Films with (010) faces: calculated electron affinity, minimum direct gap and mean nearest-neighbour distance

For 7 films with (010) faces, the electron affinity, minimum direct gap and mean nearest-neighbour distance were calculated with r2SCAN+D4 using the unnamed plane-wave code, and the results are collected in the table.

| crystal | crystal structure | film | electron affinity (eV) | minimum direct gap (eV) | mean nearest-neighbour distance (Å) |
|---|---|---|---|---|---|
| Ga4CdBi4S(010) | R3m | 8.9 Å | 3.76 | 0.78 | 2.62 |
| AlGaAsP(010) | Cm | 5.9 Å | 4.92 | 0.71 | 2.36 |
| Li3Al2GaO6(010) | C2/m | 4.3 Å | 2.57 | 3.07 | 1.85 |
| CsCN(010) | Amm2 | 14.4 Å | 1.21 | 5.17 | 1.86 |
| ZnBe3TeSe2S(010) | Cm | 11.4 Å | 3.94 | 2.15 | 2.19 |
| SrZnO2(010) | Pnma | 8.3 Å | 2.27 | 2.01 | 2.02 |
| AlGaIn2P4(010) | Cm | 10.1 Å | 4.21 | 1.73 | 2.39 |

On the whole, the mean nearest-neighbour distance was smaller where the minimum direct gap was larger, although the tendency was not strict. Ga4CdBi4S(010) did not follow this tendency. Its minimum direct gap was larger than that of AlGaAsP(010) (0.78 eV against 0.71 eV), yet its mean nearest-neighbour distance was larger, at 2.62 Å against 2.36 Å. The mean nearest-neighbour distance ranged from 1.85 Å for Li3Al2GaO6(010) to 2.62 Å for Ga4CdBi4S(010), so these two crystals had the smallest and the largest mean nearest-neighbour distance in the set.